Computed effective electron mass, band gap and effective hole mass for crystals that contain hafnium

For 8 crystals that contain hafnium, the table gives the effective electron mass, band gap and effective hole mass as obtained from LDA calculations carried out with GPAW. The crystal structures used here had been relaxed beforehand with PBEsol. The column with the mean atomic mass is taken from the formula of each crystal rather than computed.

| crystal | structure | electron mass (mₑ) | mean atomic mass (u) | band gap (eV) | hole mass (mₑ) |
|---|---|---|---|---|---|
| Hf2GeSnO8 | Cmmm | 0.34 | 56 | 1.87 | 1.724 |
| HfSnO4 | P-4m2 | 0.29 | 60 | 1.83 | 1.706 |
| HfSiGeSnO8 | Imm2 | 0.30 | 44 | 2.23 | 1.589 |
| HfSiGe2O8 | Immm | 0.32 | 40 | 2.25 | 1.557 |
| ZrHf2SnO8 | I-42m | 0.90 | 58 | 3.60 | 1.446 |
| Ba3Hf2TiO9 | P-3m1 | 0.64 | 64 | 2.57 | 1.154 |
| CaHfAl2O6 | Imm2 | 1.10 | 37 | 4.07 | 1.142 |
| ZrHfPb2O6 | I4mm | 0.32 | 78 | 2.11 | 0.556 |

The largest effective electron mass in the table belongs to CaHfAl2O6 (1.10 mₑ), the smallest to HfSnO4 (0.29 mₑ). As a rule, though not always, a crystal with a larger effective electron mass also has a larger band gap. An exception is found in Hf2GeSnO8 and HfSiGeSnO8, where the crystal with the larger effective electron mass, Hf2GeSnO8 (0.34 mₑ against 0.30 mₑ), has the smaller band gap, 1.87 eV against 2.23 eV.

We should keep in mind that LDA usually gives band gaps smaller than the measured values. We should keep in mind that such calculations do not show whether every one of these crystals can be made. Some are known only on paper.